For 18 point defects in crystals that contain sulfur, the gap between filled and empty levels and change in volume per atom were calculated with HSE06 in the unnamed plane-wave code. The results are given below.

\begin{tabular}{lrrrr}
\hline
crystal & crystal structure & defect & gap between filled and empty levels (eV) & change in volume (\%) \\
\hline
Bi2S3O12 & C2/c & Ti-doped, cell of 34 atoms & 3.3 & 0.1 \\
ZnS & wurtzite & 12.5\% Te & 2.6 & 5.1 \\
Cu2SiS3 & Cmc2\_1 & Ag-doped, cell of 36 atoms & 2.5 & 1.6 \\
AgGaS2 & I-42d & Al-doped, cell of 64 atoms & 2.3 & -0.1 \\
SnS2 & Fd-3m & 12.5\% Si & 1.9 & -3.1 \\
Cu2ZnSnS4 & I-42m & 12.5\% Hf & 1.4 & 0.1 \\
Cu2HgGeS4 & Pmn2\_1 & Cd-doped, cell of 32 atoms & 1.3 & -0.1 \\
Ag3AsS4 & Pmn2\_1 & 25\% Bi & 1.0 & 2.5 \\
AgSbS & Pnma & O-doped, cell of 24 atoms & 0.8 & -2.9 \\
HgS & zinc blende & 12.5\% Pb & 0.2 & 4.8 \\
ZnCd6Se3S4 & R3m & P-doped, cell of 42 atoms & 0.0 & 0.0 \\
PtS & P4\_2/mmc & Al-doped, cell of 32 atoms & 0.0 & 0.0 \\
Ta3S5 & P1 & As-doped, cell of 32 atoms & 0.0 & 0.4 \\
Cu3AsS4 & Pmn2\_1 & Sb-doped, cell of 32 atoms & 0.0 & 2.2 \\
GaCuHg2S4 & I-4 & 10\% Ag & 0.0 & -0.6 \\
Sr2ZnCu2S2O2 & I4/mmm & 25\% Cl & 0.0 & 5.3 \\
Sc2S3 & Fddd & Cd-doped, cell of 40 atoms & 0.0 & 0.4 \\
ZnAg2SnS4 & I-42m & Br-doped, cell of 32 atoms & 0.0 & 2.0 \\
\hline
\end{tabular}

The data give no clear connection between gap between filled and empty levels and change in volume per atom.